**Calculated change in volume per atom and maximum gap near the Fermi level for phosphorus-doped crystals**

This table covers 11 phosphorus-doped crystals. The columns give change in volume per atom and maximum gap near the Fermi level, calculated with PBEsol using VASP 6.6.1.

```
crystal	crystal structure	defect	change in volume (%)	max. gap near the Fermi level (eV)
HfTi3O8	Pm	P-doped, cell of 24 atoms	-1.906	0.860
VTl3Se4	I-43m	P-doped, cell of 32 atoms	-1.468	1.153
LiBeAs	P4/nmm	P-doped, cell of 24 atoms	-1.266	0.924
Al2SbAs	Pmn2_1	P-doped, cell of 32 atoms	-0.729	0.691
Na2MgSe2	Ibam	P-doped, cell of 30 atoms	-0.327	1.430
K2Se	I4/mmm	P-doped, +1.5% biaxial strain in the (001) plane, cell of 24 atoms	-0.154	1.010
Zn3SeS2	P3m1	P-doped, cell of 24 atoms	-0.014	1.510
Zn2Cd3Se2S3	Cm	P-doped, cell of 30 atoms	0.019	0.977
BaS	rock salt	P-doped, cell of 32 atoms	0.399	1.306
GaAlN2	Cm	P-doped, cell of 24 atoms	5.755	1.563
Al2O3	R3m	P-doped, cell of 35 atoms	5.894	1.436
```

On the whole, the maximum gap near the Fermi level follows the change in volume per atom upward. P-doped Zn2Cd3Se2S3 and P-doped Na2MgSe2 go against the tendency. The change in volume per atom is larger for P-doped Zn2Cd3Se2S3, at 0.019 % against -0.327 %. Its maximum gap near the Fermi level is still smaller, at 0.977 eV against 1.430 eV. P-doped Al2O3 has the largest change in volume per atom in the table, at 5.894 %. P-doped HfTi3O8 has the smallest, at -1.906 %.